**Calculated net spin moment per atom and Fermi velocity of crystals that contain manganese**

For 14 crystals that contain manganese, the net spin moment per atom and Fermi velocity were calculated with WC, using SIESTA. The results are collected in the following table. The crystal structures had been relaxed beforehand with PBE.

```
crystal,net moment per atom (μB),mean Fermi velocity (×10⁵ m/s)
MnNi3 (Pmmm),1.24,2.064
MnCo3 (P2/m),2.05,2.461
MnCdTeSe (P3m1),1.22,2.964
MnFe3 (Cmmm),1.85,2.978
NbMnP2 (P-3m1),0.51,3.146
MnZnTeSe (P3m1),1.21,3.372
MnRu3 (Pmmm),0.43,3.872
MnNiTeSe (P3m1),0.80,3.900
MnNiTe2 (P-3m1),0.83,4.469
MnNi2Sn (Heusler),1.04,4.602
Mn2ZnAu (P4/mmm),1.92,4.709
MnPd (R-3m),2.13,4.943
MnAlNiPd (P4mm),1.07,5.065
Mn2BiSb (P-6m2),1.71,5.194
```

Among the crystals of the table, MnPd had the largest net spin moment per atom, at 2.13 μB, and MnRu3 the smallest, at 0.43 μB. The net spin moment per atom and the Fermi velocity did not show any clear connection here.